Below are density and lattice parameter a for 9 crystals of space group P4mm. They come from calculations with r2SCAN+SOC, carried out in the unnamed code.

```json
[
  {"crystal": "PbTiO3", "density (g/cm³)": 7.6, "a (Å)": 3.84},
  {"crystal": "CaTi2PbO6", "density (g/cm³)": 5.9, "a (Å)": 3.84},
  {"crystal": "TaWMo2N2", "density (g/cm³)": 13.3, "a (Å)": 3.06},
  {"crystal": "TiCuRuW", "density (g/cm³)": 11.5, "a (Å)": 3.12},
  {"crystal": "BaTiO3", "density (g/cm³)": 6.0, "a (Å)": 3.97},
  {"crystal": "Th2BrN2Cl", "density (g/cm³)": 8.2, "a (Å)": 4.09},
  {"crystal": "Ti2TaWN2", "density (g/cm³)": 11.0, "a (Å)": 3.05},
  {"crystal": "IrRuSiGe", "density (g/cm³)": 12.1, "a (Å)": 2.90},
  {"crystal": "TiAgRuW", "density (g/cm³)": 11.5, "a (Å)": 3.10}
]
```

TaWMo2N2 has the highest density here, at 13.3 g/cm³, and CaTi2PbO6 the lowest, at 5.9 g/cm³. On the whole, the density falls as the lattice parameter a rises: where the lattice parameter a is larger, the density is mostly lower. Th2BrN2Cl and CaTi2PbO6 go against this tendency. Th2BrN2Cl has the larger lattice parameter a (4.09 Å against 3.84 Å), yet its density is higher (8.2 g/cm³ against 5.9 g/cm³). The mean density is 6.5 g/cm³ for the 3 crystals that contain oxygen and 11.3 g/cm³ for the rest.